**Worked example: the longitudinal speed of sound and density of crystals that contain indium**

Here we look at 10 crystals that contain indium. Their longitudinal speed of sound and density, as listed below, are results of calculations with PET-OMat-S, performed in UPET 0.3.1.

| crystal | longitudinal speed of sound (km/s) | density (g/cm³) |
|---|---|---|
| Y2Sc2InN5 (R-3m) | 7.389 | 5.7 |
| Al3In2As5 (R3m) | 4.788 | 4.4 |
| AlIn5Sb3As3 (P3m1) | 3.668 | 5.2 |
| InNi2Bi (Pmn2_1) | 3.570 | 10.3 |
| YSc2InN4 (Cm) | 7.285 | 5.7 |
| Ga3InSbAs3 (Amm2) | 4.113 | 5.2 |
| AlGaInN3 (Cm) | 7.053 | 5.5 |
| AlGaIn3As4P (Cm) | 4.454 | 4.8 |
| Al2GaInSb2As2 (Pm) | 4.377 | 4.6 |
| AlGa2In2P5 (Imm2) | 5.538 | 4.0 |

We find no clear connection between longitudinal speed of sound and density among these crystals. If we separate the 6 crystals that contain aluminium from the rest, we find an average density of 4.8 g/cm³ for this group and 6.7 g/cm³ for the remaining crystals.

Calculations of this kind do not tell us whether all of these crystals can actually be made. Some of them exist only on paper.